For 10 crystals that contain mercury, the minimum direct gap and mean nearest-neighbour distance were calculated with LDA, using the unnamed plane-wave code. The results are gathered in the table below. Unlike the other columns, the mean atomic mass does not come from the calculations but from the formula of each crystal.

| crystal | minimum direct gap (eV) | mean atomic mass (u) | mean nearest-neighbour distance (Å) |
|---|---|---|---|
| Hg4ICl7 (Pm) | 0.634 | 98 | 2.51 |
| Cd2HgSeS2 (Cm) | 0.179 | 95 | 2.51 |
| MgZn3Hg2Se6 (P31m) | 0.479 | 91 | 2.46 |
| Mg2CdHg2Te3S2 (Cm) | 0.351 | 101 | 2.59 |
| Zn2HgSeS2 (Cm) | 0.686 | 79 | 2.34 |
| Zn2CdHg2Te5 (Cm) | 0.161 | 128 | 2.67 |
| Mg2HgSeS2 (Cm) | 1.500 | 65 | 2.45 |
| Cs2HgF4 (I4/mmm) | 3.457 | 77 | 2.40 |
| Be2Cd2HgTe5 (R3m) | 0.496 | 108 | 2.58 |
| Ga4Hg11P4Cl16 (C2/m) | 2.376 | 91 | 2.26 |

There is a tendency in the table for the mean nearest-neighbour distance to be smaller where the minimum direct gap is larger. An exception is Hg4ICl7. Its minimum direct gap (0.634 eV) is larger than that of MgZn3Hg2Se6 (0.479 eV), while its mean nearest-neighbour distance (2.51 Å) is larger than that of MgZn3Hg2Se6 (2.46 Å).

On average, the minimum direct gap is 0.297 eV for the 4 crystals that contain cadmium and 1.522 eV for the rest. Among the crystals in the table, Cs2HgF4 has the largest minimum direct gap (3.457 eV), and Zn2CdHg2Te5 has the smallest minimum direct gap (0.161 eV).